### Change in volume per atom and distance to the site's neighbours in a set of point defects in crystals that contain silicon

For 11 point defects in crystals that contain silicon, the table lists the change in volume per atom and distance to the site's neighbours as computed with PBE. I ran all calculations in GPAW 26.7.0.

| crystal | crystal structure | defect | change in volume (%) | mean distance to neighbours (Å) |
|---|---|---|---|---|
| SnSiO4 | I4_1/amd | 25% Ta | 1.62 | 2.142 |
| Si14GePb | P-42m | Al-doped, cell of 32 atoms | 0.77 | 2.475 |
| Si2GeC | P3m1 | B-doped, cell of 36 atoms | 0.65 | 2.083 |
| Si5Ge3 | Cm | Ga-doped, cell of 32 atoms | 0.17 | 2.436 |
| W3Si5Ge | Fmm2 | Ga-doped, cell of 27 atoms | 0.72 | 2.683 |
| SrHg2Si2 | Imm2 | 12.5% Al, −1.2% biaxial strain in the (001) plane | 0.85 | 2.635 |
| Si2Ge3Sn | P3m1 | Ga-doped, cell of 24 atoms | -2.28 | 2.467 |
| TiSiGe | Imm2 | 20% Al | 0.18 | 2.795 |
| WSi2 | P6_222 | 5.56% Sb | 3.02 | 2.741 |
| ZrHfCo4Si4 | P4/mmm | 25% Al | 3.91 | 2.406 |
| Si3GeSn4 | Pmm2 | 8.33% As | 0.81 | 2.660 |

In these data, knowing the distance to the site's neighbours of a crystal says little about its change in volume per atom. The 7 crystals that contain germanium have a mean change in volume per atom of 0.15 %, against 2.35 % for the rest. For Al-doped Si14GePb and Ga-doped Si2Ge3Sn, the changes in volume per atom (0.77 % and -2.28 %) differ clearly, although the distances to the site's neighbours (2.475 Å and 2.467 Å) are nearly the same.